## Results for crystals of space group I4_1/amd: minimum direct gaps

This table holds calculated minimum direct gaps for 6 crystals of space group I4_1/amd. The calculations used PW91 and were run in GPAW. All structures had first been relaxed using PBE. The atomic mass column is taken from the formula. It was not calculated.

| crystal | mean atomic mass (u) | minimum direct gap (eV) |
|---|---|---|
| TlReS4 | 86.47 | 1.114 |
| AgReS4 | 70.39 | 1.304 |
| NaLuO2 | 57.49 | 3.928 |
| ZrO2 | 41.07 | 4.100 |
| HfO2 | 70.16 | 4.649 |
| ScPO4 | 23.32 | 4.697 |

In most cases, the crystal with the larger minimum direct gap has the lower mean atomic mass. Compare HfO2 with NaLuO2. The minimum direct gap is 4.649 eV for HfO2 and 3.928 eV for NaLuO2. The mean atomic mass is 70.16 u for HfO2 and 57.49 u for NaLuO2, so HfO2 has the higher mean atomic mass despite its larger minimum direct gap. HfO2 and ScPO4 have nearly the same minimum direct gap, 4.649 eV and 4.697 eV. Their mean atomic masses differ clearly: 70.16 u against 23.32 u. The minimum direct gap ranges from 1.114 eV for TlReS4 to 4.697 eV for ScPO4.